The table lists the minimum optical phonon frequency and volume per atom of 9 crystals that contain titanium, calculated with MACE-MPA-0 in MACE 0.3.16. The column for mean atomic mass is derived from the formula rather than from the calculations.

| crystal | structure | min. optical phonon at Γ (cm⁻¹) | volume per atom (Å³) | mean atomic mass (u) |
|---|---|---|---|---|
| TiCuPt | half-Heusler | 108 | 16.319 | 102.2 |
| TiTaSi2 | P-6m2 | 111 | 15.461 | 71.2 |
| Zr2TiPb3O9 | Amm2 | -85 | 14.507 | 66.4 |
| Hf2TiSnO8 | P-42m | -45 | 11.021 | 54.3 |
| Sr2TiMoS6 | I4/m | -167 | 21.571 | 51.1 |
| ZrTiNbN3 | P3m1 | 101 | 10.913 | 45.7 |
| Y3TiO6 | Cm | 85 | 14.258 | 41.1 |
| LaSc2TiO6 | R3 | 104 | 12.652 | 37.3 |
| TiGeO3 | R-3 | 79 | 14.668 | 33.7 |

The minimum optical phonon frequency does not follow the mean atomic mass in any clear way for these crystals. Among these crystals, the minimum optical phonon frequency is highest for TiTaSi2 and lowest for Sr2TiMoS6, at 111 cm⁻¹ and -167 cm⁻¹ respectively. A negative entry in the phonon table should be read as an imaginary frequency. Such a frequency means that this form of the structure is not stable.